Below are 11 crystals that contain hydrogen. We calculated their formation energy and minimum direct gap with r2SCAN+D3(BJ), using VASP 6.6.1. Note the difference: the mean atomic mass is not computed. It is fixed by the formula.

```
crystal                mean atomic mass (u)  formation energy (eV/atom)  minimum direct gap (eV)
ScHO2 (Pnma)                          19.49                       -2.88                     5.27
H2O (I4_1/amd)                         6.00                       -1.07                     6.56
H2O (C222_1)                           6.00                       -1.03                     6.14
PTeH2C8F3 (P-1)                       20.91                       -0.26                     1.29
H8C13O (P2/c)                          8.19                       -0.09                     2.71
H8C13S (P2/c)                          8.92                       -0.02                     2.65
H8C16S3 (P2_12_12_1)                  10.98                        0.02                     3.06
H8Se3C16 (P2_12_12_1)                 16.19                        0.10                     2.91
H2C9S2I2N2 (P-1)                      26.83                        0.12                     1.61
Te3H8C16 (P2_12_12_1)                 21.59                        0.17                     2.21
Te6H2C7 (P-1)                         56.78                        0.63                     0.58
```

Of all crystals in the table, H2O (I4_1/amd) has the largest minimum direct gap (6.56 eV). Te6H2C7 has the smallest minimum direct gap (0.58 eV). Crystals with a higher mean atomic mass tend to have a smaller minimum direct gap.

Take ScHO2 and H8C13O. The mean atomic mass of ScHO2 is higher (19.49 u vs. 8.19 u), but its minimum direct gap is larger (5.27 eV vs. 2.71 eV). This goes against the trend. Split the table into two groups. The 8 crystals that contain carbon have a mean minimum direct gap of 2.13 eV. The rest have a mean of 5.99 eV.